This table contains calculated density and volume per atom for 20 crystals of space group R-3m that contain sulfur. Method: PBE. Code: VASP. The mean atomic mass is fixed by the formula and does not depend on the calculations.

| crystal | density (g/cm³) | mean atomic mass (u) | volume per atom (Å³) |
|---|---|---|---|
| Li3SiS2 | 1.3 | 18.84 | 23.6 |
| Li3S2 | 1.4 | 16.99 | 20.2 |
| Be4S | 1.7 | 13.62 | 12.9 |
| Mg3S2 | 2.0 | 27.41 | 22.7 |
| NaLiS2 | 2.2 | 23.51 | 17.6 |
| Be3S2 | 2.4 | 18.23 | 12.4 |
| Si2S3 | 2.7 | 30.47 | 19.0 |
| Na4AgS3 | 2.9 | 37.00 | 21.2 |
| GaSi2S2 | 3.3 | 38.00 | 19.3 |
| BaCaS2 | 3.5 | 60.38 | 28.3 |
| V3MoS8 | 3.6 | 42.10 | 19.3 |
| Y2GeS4 | 4.2 | 54.10 | 21.6 |
| ZnS | 4.9 | 48.72 | 16.6 |
| BiSbS4 | 5.2 | 76.50 | 24.4 |
| Sb3S2 | 5.3 | 85.88 | 26.8 |
| NdBi2S3 | 5.5 | 109.73 | 33.1 |
| Ge3Te2S | 5.7 | 84.19 | 24.7 |
| Cd3S2 | 6.1 | 80.27 | 22.0 |
| CdHg2S3 | 7.1 | 101.63 | 23.7 |
| Pb3S2 | 8.1 | 137.14 | 27.9 |

Extremes of volume per atom: maximum 33.1 Å³ (NdBi2S3), minimum 12.4 Å³ (Be3S2). Crystals with a higher mean atomic mass tend to have a larger volume per atom. Counter to this, ZnS combines a higher mean atomic mass than Li3SiS2 (48.72 u against 18.84 u) with a smaller volume per atom (16.6 Å³ against 23.6 Å³). Comparison of CdHg2S3 with BaCaS2 gives a further exception. For mean atomic mass, CdHg2S3 gives 101.63 u and BaCaS2 gives 60.38 u, so CdHg2S3 has the higher mean atomic mass. For volume per atom, CdHg2S3 gives 23.7 Å³ and BaCaS2 gives 28.3 Å³, so the volume per atom of CdHg2S3 is smaller.

As a rule, PBE slightly overestimates volumes and so slightly underestimates densities.